Below are the band gap and ionisation energy of 10 sheets that contain gallium, all calculated in GPAW at the HSE06@PBE level. Before these calculations, the structures were relaxed using PBE+D3(BJ).

```
crystal,form,band gap (eV),ionisation energy (eV)
Li3AlGa2S6,2 layers,3.3,7.50
Ga3Se2S,single layer,3.0,6.43
GaTeCl,2 layers,2.9,6.98
GaS,"parallel, S over Ga",2.8,6.45
GaAgBr4,2 layers,2.4,6.99
Ga3InSe2S2,2 layers,2.3,6.11
GaIn2Se3,single layer,2.3,6.28
GaSe,2 layers,2.2,5.82
Ga2In2TeS3,single layer,1.9,5.85
GaTe,"turned 180°, Te over Te",1.7,5.34
```

Broadly, ionisation energy and band gap rise together, so a higher ionisation energy usually means a larger band gap. The trend fails for GaAgBr4 against Ga3Se2S. With the higher ionisation energy (6.99 eV against 6.43 eV), GaAgBr4 has the smaller band gap (2.4 eV against 3.0 eV).

For the 3 crystals that contain indium, the band gap averages 2.2 eV. For the others it averages 2.6 eV. At the extremes of band gap stand Li3AlGa2S6 with 3.3 eV and GaTe with 1.7 eV.